We ran r2SCAN calculations in VASP 6.6.1 for 7 crystals that contain nitrogen, and the table shows the resulting effective electron masses. Unlike the other columns, the mean atomic mass is worked out from the formula alone.

```
crystal,structure,mean atomic mass (u),electron mass (mₑ)
YScC3N6,Cm,23.09,0.9
ScInC3N6,Cm,25.44,1.2
YAl5N6,P-3m1,25.65,0.6
Al5InN6,P4/mmm,27.81,0.4
GaAlN2,Pmn2_1,31.18,0.3
AlGa2In3N6,Cm,49.58,0.1
LaZrNO2,Pmma,55.23,0.6
```

On the whole, effective electron mass and mean atomic mass move in opposite directions here: a larger effective electron mass usually comes with a lower mean atomic mass. The trend does not hold for LaZrNO2 and GaAlN2. LaZrNO2 has a larger effective electron mass than GaAlN2 (0.6 mₑ and 0.3 mₑ). Its mean atomic mass of 55.23 u is still higher than the 31.18 u of GaAlN2.

Of all entries, AlGa2In3N6 has the smallest effective electron mass and ScInC3N6 the largest, at 0.1 mₑ and 1.2 mₑ respectively. Of the crystals in the table, 4 contain aluminium. Their mean effective electron mass is 0.3 mₑ, while the rest average 0.9 mₑ.